The table lists the refractive index at 589 nm with excitons and exciton binding energy of 14 crystals that contain oxygen, calculated with G0W0+BSE in VASP 6.6.1. All crystal structures had first been relaxed with r2SCAN, and the calculations start from these.

```
crystal,structure,"refractive index at 589 nm, with excitons",binding energy of the lowest direct exciton (eV)
HfSiO4,F-43m,1.58,1.239
Al2O3,Cmc2_1,1.59,0.936
LiAlO2,I4_1/amd,1.72,0.733
GeO2,P3_121,1.75,0.751
ZnO2,Pa-3,1.83,1.239
TiO2,Fd-3m,1.83,1.030
SrWO4,I4_1/a,1.87,1.806
Ca3ZrHfO7,I4mm,1.97,0.552
TiSi3O8,Cmmm,1.99,0.741
HfO2,P4_2/nmc,2.15,0.514
Ba2ScTaO6,Fm-3m,2.19,0.480
Ba2ZrTiO6,P4mm,2.21,0.623
CaTiO3,R3c,2.25,0.692
LiTaO3,R3c,2.26,0.565
```

With 2.26, the refractive index at 589 nm with excitons of LiTaO3 is the highest in the table. The refractive index at 589 nm with excitons of HfSiO4, 1.58, is the lowest. On the whole, the refractive index at 589 nm with excitons and the exciton binding energy move in opposite directions: where the refractive index at 589 nm with excitons is higher, the exciton binding energy is mostly smaller. Not every pair follows the tendency. SrWO4 has the higher refractive index at 589 nm with excitons (1.87, compared with 1.59 for Al2O3), yet its exciton binding energy is larger (1.806 eV, compared with 0.936 eV). The tendency is broken once more by CaTiO3 and Ca3ZrHfO7. For CaTiO3 we find a refractive index at 589 nm with excitons of 2.25, and for Ca3ZrHfO7 one of 1.97, so CaTiO3 has the higher refractive index at 589 nm with excitons. Its exciton binding energy, however, is 0.692 eV and therefore larger than the 0.552 eV found for Ca3ZrHfO7.